The table lists minimum direct gap and effective electron mass for 7 crystals that contain oxygen, calculated with SCAN in VASP. These calculations start from structures that had already been relaxed with PBE+D3(BJ).

| crystal | structure | minimum direct gap (eV) | electron mass (mₑ) |
|---|---|---|---|
| SnO | Cmc2_1 | 1.8 | 0.3 |
| SiCO4 | Cmmm | 2.9 | 0.6 |
| ZnSnO2 | P4mm | 2.0 | 0.5 |
| MgSnO2 | Amm2 | 1.5 | 0.2 |
| MgSnO2 | P4mm | 2.3 | 0.5 |
| MgPbO2 | Amm2 | 1.4 | 0.4 |
| CdSnO2 | P4mm | 1.3 | 0.4 |

In most pairs, the crystal with the larger effective electron mass also has the larger minimum direct gap. Compare CdSnO2 with MgSnO2 (Amm2). With 0.4 mₑ, CdSnO2 has a larger effective electron mass than MgSnO2 (Amm2) (0.2 mₑ), and still its minimum direct gap of 1.3 eV is smaller than that of MgSnO2 (Amm2), which is 1.5 eV. Of all entries, SiCO4 has the largest effective electron mass (0.6 mₑ) and MgSnO2 (Amm2) the smallest effective electron mass (0.2 mₑ).